### Crystals that contain silicon: computed maximum zone-centre phonon frequency without LO shift, Poisson's ratio, bulk modulus and formation energy

The table lists 18 crystals that contain silicon. For each, it gives the maximum zone-centre phonon frequency without LO shift, Poisson's ratio, bulk modulus and formation energy. The values were calculated with r2SCAN in the unnamed plane-wave code.

| crystal | structure | max. phonon at Γ, no LO shift (cm⁻¹) | Poisson's ratio | bulk modulus (GPa) | formation energy (eV/atom) |
|---|---|---|---|---|---|
| ZrHfSiC | P4/mmm | 468.27 | 0.2398 | 156.61 | −0.50 |
| TiSiO4 | Cmmm | 874.50 | 0.2505 | 269.12 | −3.04 |
| Ca2SiGeO6 | Fm-3m | 918.58 | 0.2248 | 224.27 | −2.75 |
| SiGe | wurtzite | 412.42 | 0.1981 | 84.37 | 0.03 |
| Si3SnC4 | P-43m | 807.51 | 0.1858 | 200.92 | 0.01 |
| NbSi2 | P6_222 | 395.81 | 0.1761 | 184.04 | −0.54 |
| WMoSi4 | Cmmm | 448.02 | 0.1554 | 226.47 | −0.39 |
| Si7Ge | P-43m | 507.22 | 0.2107 | 93.95 | 0.00 |
| TiSiO4 | F-43m | 1094.09 | 0.3940 | 121.56 | −3.09 |
| WSi2 | I4/mmm | 456.42 | 0.1550 | 233.63 | −0.31 |
| SiSn | R-3m | 378.98 | 0.2851 | 56.14 | 0.25 |
| Si5Ge3 | P-43m | 473.81 | 0.2026 | 87.63 | 0.01 |
| Ca6SiBiN2 | Fm-3m | 418.04 | 0.1929 | 60.95 | −0.98 |
| ScInSi2O7 | C2 | 1151.10 | 0.3137 | 171.37 | −2.98 |
| Ti2Pt2SiGe | P-4m2 | 342.67 | 0.3168 | 173.34 | −1.02 |
| Si5Ge | P3m1 | 506.50 | 0.2089 | 92.85 | 0.01 |
| Si4Ge5Sn | I-4m2 | 402.06 | 0.2069 | 77.18 | 0.05 |
| SiSn | rock salt | 185.33 | 0.3304 | 74.21 | 0.44 |

We looked for a link between bulk modulus and Poisson's ratio. The table showed none that was clear. The highest Poisson's ratio belonged to TiSiO4 (F-43m). It came to 0.3940. The lowest belonged to WSi2, at 0.1550. The 3 crystals that contain titanium had a mean Poisson's ratio of 0.3204. The others averaged 0.2191.